The table below lists the elastic constant C12, volume per atom and maximum zone-centre phonon frequency without LO shift of 12 crystals of space group R-3m, calculated with MACE-MPA-0 in MACE. The mean atomic mass needs no calculation, since it follows from the formula alone.

```json
[
  {"crystal": "BaMgSe2", "C12 (GPa)": 41, "volume per atom (Å³)": 28.37, "max. phonon at Γ, no LO shift (cm⁻¹)": 230.7, "mean atomic mass (u)": 79.9},
  {"crystal": "LiInS2", "C12 (GPa)": 39, "volume per atom (Å³)": 19.02, "max. phonon at Γ, no LO shift (cm⁻¹)": 287.5, "mean atomic mass (u)": 46.5},
  {"crystal": "MgPbSe2", "C12 (GPa)": 34, "volume per atom (Å³)": 25.47, "max. phonon at Γ, no LO shift (cm⁻¹)": 213.0, "mean atomic mass (u)": 97.4},
  {"crystal": "W4C3", "C12 (GPa)": 234, "volume per atom (Å³)": 11.16, "max. phonon at Γ, no LO shift (cm⁻¹)": 506.4, "mean atomic mass (u)": 110.2},
  {"crystal": "Mg2SbBr", "C12 (GPa)": 35, "volume per atom (Å³)": 26.62, "max. phonon at Γ, no LO shift (cm⁻¹)": 231.7, "mean atomic mass (u)": 62.6},
  {"crystal": "Zr3HfO8", "C12 (GPa)": 149, "volume per atom (Å³)": 11.30, "max. phonon at Γ, no LO shift (cm⁻¹)": 647.6, "mean atomic mass (u)": 48.3},
  {"crystal": "SrPd4O8", "C12 (GPa)": 157, "volume per atom (Å³)": 15.63, "max. phonon at Γ, no LO shift (cm⁻¹)": 493.6, "mean atomic mass (u)": 49.3},
  {"crystal": "Cd2SbI", "C12 (GPa)": 30, "volume per atom (Å³)": 31.22, "max. phonon at Γ, no LO shift (cm⁻¹)": 94.4, "mean atomic mass (u)": 118.4},
  {"crystal": "YGaN2", "C12 (GPa)": 135, "volume per atom (Å³)": 12.18, "max. phonon at Γ, no LO shift (cm⁻¹)": 541.2, "mean atomic mass (u)": 46.7},
  {"crystal": "Y3In2N5", "C12 (GPa)": 95, "volume per atom (Å³)": 14.07, "max. phonon at Γ, no LO shift (cm⁻¹)": 499.1, "mean atomic mass (u)": 56.6},
  {"crystal": "LuSiO", "C12 (GPa)": 92, "volume per atom (Å³)": 16.14, "max. phonon at Γ, no LO shift (cm⁻¹)": 458.4, "mean atomic mass (u)": 73.0},
  {"crystal": "NiCu4", "C12 (GPa)": 105, "volume per atom (Å³)": 11.76, "max. phonon at Γ, no LO shift (cm⁻¹)": 246.7, "mean atomic mass (u)": 62.6}
]
```

The highest elastic constant C12 here is that of W4C3, 234 GPa, and the lowest is found for Cd2SbI, 30 GPa. The elastic constant C12 and the volume per atom broadly move in opposite directions. A crystal with a higher elastic constant C12 will usually have a smaller volume per atom, though not always. The trend does not hold everywhere. Compare SrPd4O8 and NiCu4, with an elastic constant C12 of 157 GPa and 105 GPa respectively. Although SrPd4O8 has the higher elastic constant C12, its volume per atom of 15.63 Å³ is larger than the 11.76 Å³ found for NiCu4. BaMgSe2 and MgPbSe2 also go against the trend. The elastic constant C12 of BaMgSe2 is higher than that of MgPbSe2 (41 GPa and 34 GPa respectively), but the volume per atom of BaMgSe2, at 28.37 Å³, is larger than the 25.47 Å³ found for MgPbSe2. Of the crystals in the table, 3 contain magnesium. Their mean elastic constant C12 is 37 GPa, whereas that of the rest is 115 GPa.